# Computed density, Fermi velocity and maximum zone-centre phonon frequency without LO shift of selected crystals that contain tungsten

Below are the density, Fermi velocity and maximum zone-centre phonon frequency without LO shift of 6 crystals that contain tungsten. All values were calculated with PBEsol in VASP 6.6.1.

```
crystal           density (g/cm³)  mean Fermi velocity (×10⁵ m/s)  max. phonon at Γ, no LO shift (cm⁻¹)
TiWGe2 (Pmm2)              10.169                            5.77                                 334.1
RuWGe2 (Heusler)           12.498                            3.54                                 211.4
TaVW2 (P4/mmm)             16.116                            5.90                                 267.6
TaW2Mo (Pmmm)              16.711                            7.64                                 254.1
CuPt2W (P4/mmm)            18.674                            5.92                                 221.3
ReW2 (Fmmm)                19.964                            6.74                                 194.0
```

Crystals with a higher density mostly have a higher Fermi velocity as well. RuWGe2 goes against this tendency: its density is higher than that of TiWGe2 (12.498 g/cm³ against 10.169 g/cm³), yet its Fermi velocity is lower (3.54 ×10⁵ m/s against 5.77 ×10⁵ m/s). The highest density belongs to ReW2, at 19.964 g/cm³, while TiWGe2 has the lowest, at 10.169 g/cm³.